Crystals that contain oxygen: effective electron mass and minimum direct gap

For 9 crystals that contain oxygen, the effective electron mass and minimum direct gap below were calculated with revPBE in Quantum ESPRESSO 7.5. Before these calculations, each structure was relaxed with PBEsol.

\begin{tabular}{lrr}
\hline
crystal & electron mass (mₑ) & minimum direct gap (eV) \\
\hline
MgNb2O6 (P2/c) & 4.367 & 0.74 \\
Hf3TiO8 (P-43m) & 2.236 & 3.57 \\
Li4YTaO6 (C2) & 0.877 & 4.14 \\
Ba3ZrTi2O9 (P4/mmm) & 0.672 & 2.02 \\
CaSO4 (Cmcm) & 0.549 & 6.99 \\
Na2SiO3 (Cmc2\_1) & 0.480 & 4.55 \\
NaLiAl2O4 (C2/m) & 0.450 & 5.84 \\
LaAl2BiO6 (I-42m) & 0.309 & 2.75 \\
HfGeO4 (P-4m2) & 0.262 & 1.22 \\
\hline
\end{tabular}

The minimum direct gap is largest for CaSO4 (6.99 eV) and smallest for MgNb2O6 (0.74 eV). Effective electron mass and minimum direct gap show no clear relation in this table. These results do not establish that each crystal can be made, and some of them exist only on paper.